# A comparison of density and mean nearest-neighbour distance across crystals that contain antimony

This table collects calculated density and mean nearest-neighbour distance for 12 crystals that contain antimony. The calculations were carried out in VASP 6.6.1 with PBEsol. The mean atomic mass in the table is not a calculated result, as it follows directly from the chemical formula.

```json
[
  {"crystal": "ScSbO4 (I-4)", "mean atomic mass (u)": 38.45, "density (g/cm³)": 2.429, "mean nearest-neighbour distance (Å)": 1.89},
  {"crystal": "AlGaSb2N4 (P3m1)", "mean atomic mass (u)": 49.53, "density (g/cm³)": 5.750, "mean nearest-neighbour distance (Å)": 2.02},
  {"crystal": "CuSbF4 (Cmmm)", "mean atomic mass (u)": 43.55, "density (g/cm³)": 4.940, "mean nearest-neighbour distance (Å)": 2.14},
  {"crystal": "GaB2Sb3 (Imm2)", "mean atomic mass (u)": 76.10, "density (g/cm³)": 6.022, "mean nearest-neighbour distance (Å)": 2.33},
  {"crystal": "Al5Sb3AsP (R3m)", "mean atomic mass (u)": 60.61, "density (g/cm³)": 3.852, "mean nearest-neighbour distance (Å)": 2.52},
  {"crystal": "Al2Ga2Sb3As (Fmm2)", "mean atomic mass (u)": 79.20, "density (g/cm³)": 4.818, "mean nearest-neighbour distance (Å)": 2.54},
  {"crystal": "Zr6AlCoSb (P-6)", "mean atomic mass (u)": 83.89, "density (g/cm³)": 6.926, "mean nearest-neighbour distance (Å)": 2.77},
  {"crystal": "EuCd2SbP (P3m1)", "mean atomic mass (u)": 105.90, "density (g/cm³)": 6.993, "mean nearest-neighbour distance (Å)": 2.79},
  {"crystal": "SrCaMg4Sb4 (C2/m)", "mean atomic mass (u)": 71.20, "density (g/cm³)": 4.104, "mean nearest-neighbour distance (Å)": 2.93},
  {"crystal": "SrReBiSb (I4/mmm)", "mean atomic mass (u)": 151.14, "density (g/cm³)": 9.693, "mean nearest-neighbour distance (Å)": 2.96},
  {"crystal": "SrHfBiSb (R3m)", "mean atomic mass (u)": 149.21, "density (g/cm³)": 8.322, "mean nearest-neighbour distance (Å)": 3.01},
  {"crystal": "SnBiSbTe4 (C2/m)", "mean atomic mass (u)": 137.12, "density (g/cm³)": 7.296, "mean nearest-neighbour distance (Å)": 3.04}
]
```

Broadly speaking, the mean nearest-neighbour distance and the mean atomic mass rise together, though there are some exceptions. SrCaMg4Sb4 and Al2Ga2Sb3As are a case where the tendency fails, since SrCaMg4Sb4 has the larger mean nearest-neighbour distance (2.93 Å compared with 2.54 Å) but a mean atomic mass that is lower (71.20 u compared with 79.20 u).